Listed: change in volume per atom and distance to the site's neighbours of 12 point defects in crystals that contain lead. All values were calculated with PBEsol in Quantum ESPRESSO.

```
crystal    crystal structure                      defect  change in volume (%)  mean distance to neighbours (Å)
Si5PbC6                 P3m1                     16.7% N                  7.19                           1.8411
Ba2ZrPbO6               I4/m                     8.33% N                  1.08                           2.1690
Ca3PbO                 Pm-3m   N-doped, cell of 35 atoms                  0.49                           2.3663
TiSnPb2O6               P4mm  Ta-doped, cell of 40 atoms                  0.37                           2.0046
PbTiO3                  P4mm   V-doped, cell of 40 atoms                  0.28                           1.8903
SrTi2PbO6               Pmm2                     8.33% N                  0.09                           2.0099
Zr5Pb3              P6_3/mcm                       5% Hf                 -0.13                           2.9752
Zr3Hf2Pb               P-6m2                    8.33% Ti                 -0.94                           3.1452
CdPbSeS                  R3m  Zn-doped, cell of 28 atoms                 -1.25                           2.6532
Pb2SeS                  R-3m                       25% P                 -1.46                           2.9066
PbS                rock salt  Mn-doped, cell of 32 atoms                 -1.98                           2.6997
PbTe               rock salt   P-doped, cell of 32 atoms                 -2.02                           2.9641
```

Of all entries, the change in volume per atom is largest for Si5PbC6 with 16.7% N, at 7.19 %, and smallest for P-doped PbTe, at -2.02 %. A larger change in volume per atom tends to go with a smaller distance to the site's neighbours, though not in every case. Against the tendency, the distance to the site's neighbours of Ba2ZrPbO6 with 8.33% N is larger than that of V-doped PbTiO3 (2.1690 Å against 1.8903 Å), although Ba2ZrPbO6 with 8.33% N has the larger change in volume per atom (1.08 % against 0.28 %). Split by whether they contain sulfur, the crystals give mean changes in volume per atom of -1.56 % (3 crystals) and 0.71 % (the rest).